What we had here were 9 point defects in crystals that contain niobium, and for each of them we calculated the distance to the site's neighbours, density of states near the Fermi level and change in volume per atom with PBEsol, using VASP.

```
crystal     crystal structure                      defect  mean distance to neighbours (Å)  DOS within 0.4 eV of the Fermi level (states/eV per atom)  change in volume (%)
TaNbC2                   R-3m  Si-doped, cell of 28 atoms                            2.422                                                      0.339                  3.54
Ta5NbC6                  P2/m                     16.7% P                            2.454                                                      0.394                  7.43
Nb3Al                   Pm-3n  Ge-doped, cell of 32 atoms                            2.851                                                      1.233                 −0.25
NbAl2Co                P4/mmm                      25% Hf                            2.741                                                      0.767                  1.54
NbSiC2                  P-4m2   P-doped, cell of 32 atoms                            2.369                                                      0.487                  2.42
Hf3Nb2Al3            P6_3/mcm                    12.5% Sc                            2.797                                                      0.777                  0.93
Zr2TaNbN4                Pmm2  Hf-doped, cell of 32 atoms                            2.223                                                      0.339                  0.57
TaNb3As2P2               Pmm2                     12.5% S                            2.531                                                      0.263                 −0.18
BaSrNb2O6               Fm-3m   N-doped, cell of 30 atoms                            1.958                                                      0.222                  0.17
```

- Ge-doped Nb3Al stood out with the highest density of states near the Fermi level of the set, 1.233 states/eV per atom, and N-doped BaSrNb2O6 with the lowest density of states near the Fermi level, 0.222 states/eV per atom.
- We saw density of states near the Fermi level follow distance to the site's neighbours in the main, so that a larger distance to the site's neighbours usually went with a higher density of states near the Fermi level.
- An exception we marked was TaNb3As2P2 with 12.5% S. Its distance to the site's neighbours of 2.531 Å was larger than the 2.369 Å of P-doped NbSiC2, but its density of states near the Fermi level of 0.263 states/eV per atom came out lower than the 0.487 states/eV per atom of P-doped NbSiC2.
- Among the 3 crystals that contain aluminium, the average density of states near the Fermi level was 0.926 states/eV per atom, against 0.341 states/eV per atom among all the others.